For 16 elemental crystals, I computed the mean nearest-neighbour distance, density, Fermi velocity and density of states near the Fermi level with VASP at the HSE06 level, and the results are collected in the following table.

```json
[
  {"crystal": "Li", "structure": "hcp", "mean nearest-neighbour distance (Å)": 3.0651, "density (g/cm³)": 0.562, "mean Fermi velocity (×10⁵ m/s)": 9.7, "DOS within 0.2 eV of the Fermi level (states/eV per atom)": 0.407},
  {"crystal": "Cu", "structure": "bcc", "mean nearest-neighbour distance (Å)": 2.4977, "density (g/cm³)": 8.797, "mean Fermi velocity (×10⁵ m/s)": 14.0, "DOS within 0.2 eV of the Fermi level (states/eV per atom)": 0.245},
  {"crystal": "Ru", "structure": "bcc", "mean nearest-neighbour distance (Å)": 2.6094, "density (g/cm³)": 12.271, "mean Fermi velocity (×10⁵ m/s)": 6.9, "DOS within 0.2 eV of the Fermi level (states/eV per atom)": 1.134},
  {"crystal": "Ru", "structure": "hcp", "mean nearest-neighbour distance (Å)": 2.6214, "density (g/cm³)": 12.699, "mean Fermi velocity (×10⁵ m/s)": 9.3, "DOS within 0.2 eV of the Fermi level (states/eV per atom)": 0.577},
  {"crystal": "Li", "structure": "R-3m", "mean nearest-neighbour distance (Å)": 3.0521, "density (g/cm³)": 0.562, "mean Fermi velocity (×10⁵ m/s)": 9.4, "DOS within 0.2 eV of the Fermi level (states/eV per atom)": 0.402},
  {"crystal": "Au", "structure": "fcc", "mean nearest-neighbour distance (Å)": 2.9181, "density (g/cm³)": 18.614, "mean Fermi velocity (×10⁵ m/s)": 16.6, "DOS within 0.2 eV of the Fermi level (states/eV per atom)": 0.231},
  {"crystal": "Cu", "structure": "hcp", "mean nearest-neighbour distance (Å)": 2.5669, "density (g/cm³)": 8.787, "mean Fermi velocity (×10⁵ m/s)": 13.4, "DOS within 0.2 eV of the Fermi level (states/eV per atom)": 0.245},
  {"crystal": "Li", "structure": "fcc", "mean nearest-neighbour distance (Å)": 3.0699, "density (g/cm³)": 0.563, "mean Fermi velocity (×10⁵ m/s)": 9.6, "DOS within 0.2 eV of the Fermi level (states/eV per atom)": 0.415},
  {"crystal": "Li", "structure": "bcc", "mean nearest-neighbour distance (Å)": 2.9941, "density (g/cm³)": 0.558, "mean Fermi velocity (×10⁵ m/s)": 10.3, "DOS within 0.2 eV of the Fermi level (states/eV per atom)": 0.394},
  {"crystal": "Ta", "structure": "hcp", "mean nearest-neighbour distance (Å)": 2.8841, "density (g/cm³)": 16.328, "mean Fermi velocity (×10⁵ m/s)": 6.2, "DOS within 0.2 eV of the Fermi level (states/eV per atom)": 0.989},
  {"crystal": "Sb", "structure": "bcc", "mean nearest-neighbour distance (Å)": 3.2353, "density (g/cm³)": 7.756, "mean Fermi velocity (×10⁵ m/s)": 16.7, "DOS within 0.2 eV of the Fermi level (states/eV per atom)": 0.526},
  {"crystal": "Ru", "structure": "fcc", "mean nearest-neighbour distance (Å)": 2.6583, "density (g/cm³)": 12.635, "mean Fermi velocity (×10⁵ m/s)": 9.1, "DOS within 0.2 eV of the Fermi level (states/eV per atom)": 0.802},
  {"crystal": "Ag", "structure": "bcc", "mean nearest-neighbour distance (Å)": 2.8563, "density (g/cm³)": 9.985, "mean Fermi velocity (×10⁵ m/s)": 16.3, "DOS within 0.2 eV of the Fermi level (states/eV per atom)": 0.243},
  {"crystal": "Cu", "structure": "fcc", "mean nearest-neighbour distance (Å)": 2.5653, "density (g/cm³)": 8.839, "mean Fermi velocity (×10⁵ m/s)": 14.8, "DOS within 0.2 eV of the Fermi level (states/eV per atom)": 0.223},
  {"crystal": "Ti", "structure": "hcp", "mean nearest-neighbour distance (Å)": 2.8566, "density (g/cm³)": 4.668, "mean Fermi velocity (×10⁵ m/s)": 4.8, "DOS within 0.2 eV of the Fermi level (states/eV per atom)": 0.512},
  {"crystal": "Nb", "structure": "hcp", "mean nearest-neighbour distance (Å)": 2.8440, "density (g/cm³)": 8.442, "mean Fermi velocity (×10⁵ m/s)": 6.3, "DOS within 0.2 eV of the Fermi level (states/eV per atom)": 1.042}
]
```

The table shows a general trend of lower Fermi velocities in crystals with higher densities of states near the Fermi level. Compared with Cu (hcp), Sb has a higher density of states near the Fermi level, 0.526 states/eV per atom against 0.245 states/eV per atom. Its Fermi velocity, however, is higher: 16.7 ×10⁵ m/s for Sb and 13.4 ×10⁵ m/s for Cu (hcp).